Using VASP 6.6.1 with r2SCANh, the minimum direct gaps were calculated for 10 crystals that contain zirconium, and the results are collected in the table below. A separate method, r2SCAN, was used to relax the crystal structures before these calculations were made. The mean atomic mass in the table is not a result of the calculations. It follows directly from the formula of each crystal.

```
crystal,structure,minimum direct gap (eV),mean atomic mass (u)
ZrSnSe2S2,Cm,0.7,72
Zr2NiPtGe2,P-4m2,1.2,97
ZrSiO4,R-3m,2.7,31
ZrTiO4,R-3m,3.1,34
BaZrTiSnO6,P4mm,3.2,49
ZrTiO4,P2_1,3.8,34
Rb2ZrCl6,Fm-3m,4.8,53
ZrGeO4,P2_1,4.8,38
ZrHfO4,R-3m,5.1,56
ZrHfO4,P2_1,5.2,56
```

Looking at the minimum direct gap, the two ends of the range are ZrHfO4 (P2_1) with 5.2 eV and ZrSnSe2S2 with 0.7 eV. Comparing the mean atomic mass with the minimum direct gap does not show a clear pattern in this table. Taking only the 7 crystals that contain oxygen, the mean minimum direct gap comes out as 4.0 eV, compared with 2.2 eV for the remaining ones.